Computed band gap, shear modulus and density for a set of crystals of space group C2/m

The table below lists the band gap, shear modulus and density of 14 crystals of space group C2/m, all calculated with PBE in GPAW.

```
crystal     band gap (eV)  shear modulus (GPa)  density (g/cm³)
Ca4TeCI2            0.916                   18             3.82
Ca4CSI2             0.899                   24             3.52
LiAg3Br4            1.227                    9             5.57
KYC4                2.212                   18             2.66
Cs2BrCl             4.436                    6             3.35
Cu2PdPt             0.000                   65            12.75
Na3Ag2Cl5           2.478                   10             3.40
Bi4PClO4            0.452                   32             8.24
TaNbGa6             0.000                   84             8.91
Si                  0.282                   54             2.19
CsRbLu2Se4          1.923                   23             5.92
LiAg3Cl4            1.474                    7             4.67
K5Br2Cl3            4.566                    9             2.25
TlBiSeS             0.372                   20             7.48
```

Of the crystals in the table, TaNbGa6 has the highest shear modulus, at 84 GPa, and Cs2BrCl the lowest, at 6 GPa. Crystals with a larger band gap mostly show a lower shear modulus, even if a few do not follow this pattern.

Compare KYC4 with LiAg3Br4. Although KYC4 has the larger band gap (2.212 eV versus 1.227 eV), its shear modulus of 18 GPa is higher than that of LiAg3Br4, which is 9 GPa. The 3 crystals that contain bromine have a mean shear modulus of 8 GPa, the others one of 32 GPa.